The following table contains calculated distance to the site's neighbours and substitution energy for 12 iron-doped crystals that contain oxygen. The calculations used PBE as implemented in VASP 6.6.1.

| crystal | crystal structure | defect | mean distance to neighbours (Å) | substitution energy (eV) |
|---|---|---|---|---|
| VO | I4/mmm | Fe-doped, cell of 32 atoms | 2.19 | 1.137 |
| MgZnCdO3 | P3m1 | Fe-doped, cell of 24 atoms | 2.16 | 1.096 |
| ScBiO3 | R3c | Fe-doped, cell of 30 atoms | 2.10 | 5.999 |
| Ba2SrTi3O9 | Amm2 | Fe-doped, cell of 30 atoms | 2.02 | 6.336 |
| Mg2Zn3O5 | Cm | Fe-doped, cell of 30 atoms | 2.00 | 1.364 |
| MgZn3O4 | I-42m | Fe-doped, cell of 32 atoms | 1.99 | 1.260 |
| MgZn2CdO4 | Cm | Fe-doped, cell of 32 atoms | 1.99 | 1.074 |
| MgZn3Cd2O6 | P3m1 | Fe-doped, cell of 36 atoms | 1.96 | 0.974 |
| Zn2CdO3 | P3m1 | Fe-doped, cell of 36 atoms | 1.95 | 0.648 |
| SrTiO3 | P4mm | Fe-doped, cell of 30 atoms | 1.93 | 6.323 |
| PtRhO4 | Cmmm | Fe-doped, cell of 24 atoms | 1.91 | -2.229 |
| BaTiO3 | Amm2 | Fe-doped, cell of 30 atoms | 1.91 | 6.343 |

Fe-doped BaTiO3 has the highest substitution energy in the table, 6.343 eV. The lowest value, -2.229 eV, belongs to Fe-doped PtRhO4. The values show no systematic dependence of the distance to the site's neighbours on the substitution energy. For the 3 crystals that contain titanium, the substitution energy averages 6.334 eV. The remaining crystals average 1.258 eV.